# Films with (110) faces: electron affinity, band gap and ionisation energy

For 10 films with (110) faces, the electron affinity, band gap and ionisation energy were calculated with SCAN using GPAW 26.7.0. The results are collected in the following table. The geometries were not relaxed in these calculations but taken from an earlier relaxation with PBE.

```
crystal         crystal structure                     film  electron affinity (eV)  band gap (eV)  ionisation energy (eV)
Ga5Bi2Sb3(110)                  –  11 Å, Bi at the surface                   4.016           0.29                   4.309
CdS(110)              zinc blende                   10.5 Å                   4.375           1.86                   6.239
AlAs(110)             zinc blende                   18.2 Å                   4.339           1.25                   5.591
GaSb(110)             zinc blende                    8.8 Å                   4.108           0.59                   4.701
BaPbCl4(110)                    –  10 Å, Pb at the surface                   3.289           3.88                   7.173
BP(110)               zinc blende                    6.4 Å                   5.132           0.89                   6.025
LiAgF2(110)                Pmn2_1                    8.5 Å                   4.694           2.02                   6.714
GaAs(110)             zinc blende                   12.2 Å                   4.024           1.12                   5.144
Si(110)                   diamond         17.4 Å, H-capped                   3.733           1.13                   4.861
LiInTe2(110)                I-42d                   11.5 Å                   3.936           1.92                   5.859
```

The largest electron affinity in the table belongs to BP(110), at 5.132 eV. The smallest belongs to BaPbCl4(110), at 3.289 eV. Within this set, the electron affinity shows no evident dependence on the ionisation energy.